### Effective electron mass, band gap and mean nearest-neighbour distance of crystals of space group Cmc2_1

Here we compare 11 crystals of space group Cmc2_1. For each, the table gives the effective electron mass, band gap and mean nearest-neighbour distance. These were calculated with PBE, using VASP.

| crystal | electron mass (mₑ) | band gap (eV) | mean nearest-neighbour distance (Å) |
|---|---|---|---|
| CsKTe3 | 0.630 | 0.443 | 3.210 |
| Cs2Se3 | 0.549 | 0.763 | 2.890 |
| ZrGeTe4 | 0.346 | 0.410 | 2.763 |
| Cs2S3 | 0.712 | 1.380 | 2.642 |
| Zn2CdSe3 | 0.080 | 0.911 | 2.518 |
| MgZnCdS3 | 0.200 | 1.926 | 2.429 |
| Zr3N2O3 | 1.304 | 2.795 | 2.087 |
| LaAsO4 | 0.649 | 1.877 | 1.910 |
| Si2P2O | 0.470 | 1.502 | 1.896 |
| In2BN3 | 0.153 | 0.838 | 1.793 |
| AlB2N3 | 0.881 | 4.232 | 1.616 |

A larger band gap usually means a smaller mean nearest-neighbour distance in this table. The link is a tendency, not an exact one. MgZnCdS3 and In2BN3 do not fit the tendency. MgZnCdS3 has a larger band gap (1.926 eV, against 0.838 eV for In2BN3). Its mean nearest-neighbour distance is larger all the same (2.429 Å, against 1.793 Å). The range of the mean nearest-neighbour distance runs from 1.616 Å for AlB2N3 to 3.210 Å for CsKTe3.